**Calculated refractive index at 193 nm and extinction coefficient at 193 nm of crystals of four elements**

Using VASP 6.6.1 with r2SCAN (shifted to the G0W0@r2SCAN gap), the refractive index at 193 nm and extinction coefficient at 193 nm were calculated for 9 crystals of four elements, and the results are gathered in the table.

```
crystal       structure  refractive index at 193 nm  extinction coefficient at 193 nm
AlGa4In3P8           Pm                         2.1                              2.93
MgBe3Ge4P8           C2                         2.2                              2.95
AlGa4In3As8          Pm                         1.7                              2.89
CuBSeS       I2_12_12_1                         2.5                              1.14
Mg2InAgS4         I-42m                         2.4                              1.10
AlGa4In3N8           Pm                         2.5                              1.04
Sc2In2N3F3           C2                         2.0                              1.34
Mg2GaAgS4         I-42m                         2.6                              0.84
CuBSeS              P-4                         2.5                              1.09
```

- Among these crystals, MgBe3Ge4P8 has the highest extinction coefficient at 193 nm at 2.95, while Mg2GaAgS4 has the lowest at 0.84.
- Broadly, crystals with a higher extinction coefficient at 193 nm tend to have a lower refractive index at 193 nm.
- MgBe3Ge4P8 does not fit this tendency: its extinction coefficient at 193 nm is higher than that of AlGa4In3As8 (2.95 against 2.89), yet its refractive index at 193 nm is higher (2.2 against 1.7).